The band gap and effective hole mass listed here for 10 crystals that contain molybdenum are calculated values (LDA, GPAW 26.7.0). Relaxation of the structures had been done earlier, with r2SCAN+rVV10. The mean atomic mass follows directly from each formula and is not an output of the calculations.

| crystal | structure | band gap (eV) | mean atomic mass (u) | hole mass (mₑ) |
|---|---|---|---|---|
| MoTeSe | P6_3mc | 0.67 | 100.8 | 1.2 |
| WMo3Se3S5 | Pm | 0.79 | 72.4 | 0.9 |
| WMo3O8 | Pmm2 | 0.49 | 50.0 | 0.5 |
| MoTeSe | Cm | 0.65 | 100.8 | 1.5 |
| WMoO6 | Pm | 1.43 | 47.0 | 1.7 |
| WMoTe4 | Cmm2 | 0.92 | 131.7 | 1.6 |
| W2Mo2Se7S | P3m1 | 0.54 | 95.4 | 1.2 |
| WMo3Te4Se3S | Pm | 0.78 | 104.3 | 1.5 |
| WMo3Te5Se3 | Pm | 0.80 | 112.2 | 1.6 |
| WMo3Te3Se3S2 | Pm | 0.61 | 96.3 | 1.2 |

The band gap ranges from 0.49 eV for WMo3O8 to 1.43 eV for WMoO6. Sorting by effective hole mass roughly sorts by band gap as well, with larger band gaps mostly among crystals of larger effective hole mass. Not every pair fits. Although the effective hole mass of MoTeSe (Cm) is larger than that of WMo3Se3S5 (1.5 mₑ, 0.9 mₑ), its band gap, 0.65 eV, is smaller than the 0.79 eV of WMo3Se3S5. Mean band gap: 0.69 eV for the 7 crystals that contain selenium, 0.95 eV for the remaining ones.

LDA tends to give band gaps below the measured values.